# Mean nearest-neighbour distance, band gap, maximum atomic spin moment and density of selected crystals of space group R-3m

Calculated values of mean nearest-neighbour distance, band gap, maximum atomic spin moment and density are tabulated for 7 crystals of space group R-3m. The method is revTPSS and the program VASP 6.6.1.

```
crystal  mean nearest-neighbour distance (Å)  band gap (eV)  max. spin moment of an atom (μB)  density (g/cm³)
NiO                                    2.080           1.32                             1.417              6.9
NiRh                                   2.566           0.00                             0.786             11.0
CoRh                                   2.565           0.00                             1.740             11.0
CoPd                                   2.609           0.00                             1.908             10.7
FeNi                                   2.481           0.00                             2.536              8.8
Fe2PBr                                 2.332           0.00                             1.006              6.3
CoPt                                   2.616           0.00                             1.809             16.1
```

Of all the entries, CoPt has the highest density, at 16.1 g/cm³. The lowest is that of Fe2PBr, at 6.3 g/cm³. Crystals with a larger mean nearest-neighbour distance mostly have a higher density as well. CoPd and CoRh go against this: CoPd has the larger mean nearest-neighbour distance (2.609 Å against 2.565 Å), yet its density is lower (10.7 g/cm³ against 11.0 g/cm³).